Using CP2K 2026.2 at the PBEsol level, we have calculated the density of states near the Fermi level and mean nearest-neighbour distance of 12 films with (11-20) faces, and the table below sets them side by side.

```
crystal            crystal structure                     film  DOS within 0.2 eV of the Fermi level (states/eV per atom)  mean nearest-neighbour distance (Å)
TaN(11-20)                   WC type                    7.3 Å                                                      0.529                               2.1298
YScC(11-20)                        –   7 Å, Sc at the surface                                                      1.028                               2.1946
Ta2VN3(11-20)                      –    9 Å, V at the surface                                                      0.313                               2.1001
MoP(11-20)                   WC type                    4.8 Å                                                      0.409                               2.4038
Ca2N(11-20)                        –   9 Å, Ca at the surface                                                      0.340                               2.2749
NbN(11-20)                   WC type                    7.3 Å                                                      0.543                               2.1359
Ta2NbN3(11-20)                     –   9 Å, Nb at the surface                                                      0.498                               2.1480
MnNiAs2(11-20)                     –   7 Å, Mn at the surface                                                      0.753                               2.4280
Ca3La2Si10(11-20)                  –  10 Å, La at the surface                                                      0.327                               2.6185
SiSn(11-20)                NiAs type                    5.7 Å                                                      0.521                               2.7441
Sr4Ca6N5(11-20)                    –   9 Å, Sr at the surface                                                      0.385                               2.3206
NiAs(11-20)                        –   7 Å, Ni at the surface                                                      0.645                               2.3520
```

The mean nearest-neighbour distance is largest for SiSn(11-20), where it reaches 2.7441 Å, and smallest for Ta2VN3(11-20), where it comes to 2.1001 Å. In this table, the mean nearest-neighbour distance and the density of states near the Fermi level show no clear relation to each other.